**Calculated minimum direct gaps of crystals of two elements**

Using GPAW, I obtained the minimum direct gaps of 9 crystals of two elements at the LDA level. These calculated values are listed in the table. The structures used here had been relaxed with PBE in advance. The mean atomic mass is given for reference and comes from the chemical formula, not from any calculation.

```
crystal         minimum direct gap (eV)  mean atomic mass (u)
ScN (P6_3/mmc)                     1.05                    29
HfSe2 (I-42d)                      2.15                   112
TiO2 (Pbca)                        2.17                    27
GeO2 (P3_221)                      3.17                    35
TiO2 (P3_121)                      3.21                    27
BiF3 (Fm-3m)                       3.94                    66
Al2O3 (R-3)                        5.53                    20
SiO2 (P3_121)                      5.91                    20
MgF2 (Pa-3)                        6.34                    21
```

At 6.34 eV, the minimum direct gap of MgF2 is the largest in the table. The smallest minimum direct gap, 1.05 eV, belongs to ScN. The mean atomic mass and the minimum direct gap broadly run against each other in this table. A higher mean atomic mass usually comes with a smaller minimum direct gap. The trend breaks down for BiF3 relative to TiO2 (Pbca). Its mean atomic mass is higher, at 66 u against 27 u, but its minimum direct gap is larger, at 3.94 eV against 2.17 eV.